# Computed Fermi velocities for a set of crystals that contain indium

Listed below are 8 crystals that contain indium together with their Fermi velocities, as calculated with PBEsol in GPAW. All structures were first relaxed with PBE and then used as they were. The mean atomic mass is not a result of the calculations. It follows directly from the chemical formula.

```
crystal   structure  mean Fermi velocity (×10⁵ m/s)  mean atomic mass (u)
InCuAu2      P4/mmm                           11.74                143.08
InAuSn2       P-3m1                            9.28                137.30
In3Ag        P4/mmm                            9.72                113.08
AlIn3        P4/mmm                            9.87                 92.86
LiInBiCl      P-6m2                            3.21                 91.55
InBAs2         P3m1                            4.00                 68.87
LiInPCl       P-6m2                            2.17                 47.05
Li3In         Fm-3m                            8.67                 33.91
```

As a rule, crystals with a higher Fermi velocity also tend to have a higher mean atomic mass, though the tendency is not strict. A counterexample is provided by AlIn3 and InAuSn2. With a Fermi velocity of 9.87 ×10⁵ m/s, AlIn3 lies above InAuSn2 at 9.28 ×10⁵ m/s, but its mean atomic mass, at 92.86 u, is lower than the 137.30 u found for InAuSn2. In this set, no crystal exceeds InCuAu2 in Fermi velocity (11.74 ×10⁵ m/s), and none falls below LiInPCl (2.17 ×10⁵ m/s). If we separate out the 3 crystals that contain lithium, their mean Fermi velocity comes to 4.68 ×10⁵ m/s, while the rest average 8.92 ×10⁵ m/s.